The table below lists the change in volume per atom, density of states near the Fermi level and maximum atomic spin moment of 15 point defects in crystals that contain tungsten, calculated with PBE+D3(BJ) in VASP 6.6.1.

| crystal | crystal structure | defect | change in volume (%) | DOS within 0.4 eV of the Fermi level (states/eV per atom) | max. spin moment of an atom (μB) |
|---|---|---|---|---|---|
| TaWS4 | P-6m2 | V-doped, +1% biaxial strain in the (0001) plane, cell of 24 atoms | -0.486 | 0.31 | 0.981 |
| VW3S8 | P-6m2 | 16.7% Bi | 3.589 | 0.24 | 0.749 |
| VWSe4 | P-6m2 | Nb-doped, cell of 24 atoms | 0.552 | 0.42 | 0.864 |
| VWS4 | P-6m2 | P-doped, cell of 24 atoms | -0.878 | 0.41 | 0.726 |
| NbW2MoS8 | P-6m2 | Fe-doped, cell of 36 atoms | -0.947 | 0.32 | 1.220 |
| TaWSe2S2 | P3m1 | Cr-doped, cell of 24 atoms | -1.618 | 0.28 | 1.617 |
| TiWTe2S2 | P-6m2 | 25% Cl | -2.639 | 0.43 | 0.680 |
| ReWMo2S8 | Pmm2 | Fe-doped, cell of 24 atoms | -1.024 | 0.39 | 1.942 |
| VWSe2S2 | P-6m2 | P-doped, cell of 24 atoms | -1.200 | 0.37 | 0.528 |
| V2W2TeS7 | P3m1 | 14.3% P | -0.668 | 0.55 | 0.765 |
| NbWS4 | P-6m2 | Cr-doped, cell of 24 atoms | -1.971 | 0.30 | 0.962 |
| VW3Se4S4 | P-6m2 | 8.33% I | 0.573 | 0.25 | 0.495 |
| VW2MoS8 | P3m1 | 12.5% Sb | 3.191 | 0.28 | 0.709 |
| VWO4 | P-6m2 | N-doped, cell of 24 atoms | 0.210 | 0.24 | 0.694 |
| VWTe2S2 | P-6m2 | Cr-doped, cell of 24 atoms | -0.033 | 0.41 | 1.207 |

The maximum atomic spin moment does not appear to follow the change in volume per atom in any clear way across this table. Among the crystals, 9 contain vanadium. Their maximum atomic spin moment averages 0.749 μB, and that of the others averages 1.234 μB.